# Point defects in crystals that contain indium: maximum shift of a host atom and outward shift of the neighbours

For 9 point defects in crystals that contain indium, the table gives the maximum shift of a host atom and outward shift of the neighbours obtained from PBE calculations in Quantum ESPRESSO.

```
crystal	crystal structure	defect	max. shift of a host atom (Å)	mean outward shift of neighbours (Å)
AlIn3O6	R3	In-on-Al antisite, cell of 40 atoms	0.21	0.17
YSc2In2N5	R3m	N vacancy (site 5 of 5), cell of 29 atoms	0.16	0.07
ScInN2	R-3m	N vacancy, +2% biaxial strain in the (0001) plane, cell of 27 atoms	0.15	0.03
Al2GaInO6	P-3m1	O vacancy (next to 1 Al and 3 Ga), cell of 29 atoms	0.62	-0.01
In2SbP	P3m1	In-on-Sb antisite (site 2 of 2), cell of 32 atoms	0.15	-0.03
YSc2InN4	C2/m	Sc-on-Y antisite, cell of 32 atoms	0.08	-0.08
AlIn2AsP2	Imm2	As vacancy, cell of 29 atoms	0.50	-0.10
Ta6InSn	Pm-3	In vacancy, cell of 31 atoms	0.13	-0.11
InCuSe2	I-42d	Cu-on-In antisite, cell of 32 atoms	0.20	-0.19
```

For these crystals, knowing the maximum shift of a host atom says little about the outward shift of the neighbours. The outward shift of the neighbours ranges from -0.19 Å for the Cu-on-In antisite in InCuSe2 to 0.17 Å for the In-on-Al antisite in AlIn3O6.